For 6 crystals that contain gallium, volume per atom and effective electron mass were calculated with r2SCAN, using VASP 6.6.1.

```
crystal       structure  volume per atom (Å³)  electron mass (mₑ)
AlGa3InSb4As         Cm                28.734                0.04
AlGa2In3N6           Cm                13.148                0.13
Mg2GaAgSe4       Pmn2_1                25.599                0.18
AlGa2N3            Immm                 9.034                0.30
GaTl3S4            I422                25.460                0.30
LiGaO2           Pna2_1                10.774                0.42
```

LiGaO2 has the largest effective electron mass in the table, 0.42 mₑ, and AlGa3InSb4As the smallest, 0.04 mₑ. The effective electron mass and the volume per atom tend to move in opposite directions: a larger effective electron mass mostly comes with a smaller volume per atom. The trend fails for Mg2GaAgSe4 against AlGa2In3N6. Effective electron mass: 0.18 mₑ and 0.13 mₑ. Volume per atom: 25.599 Å³ and 13.148 Å³. So Mg2GaAgSe4 has the larger effective electron mass, yet its volume per atom is larger. 3 crystals here contain aluminium. Their effective electron mass averages 0.16 mₑ, against 0.30 mₑ for the others.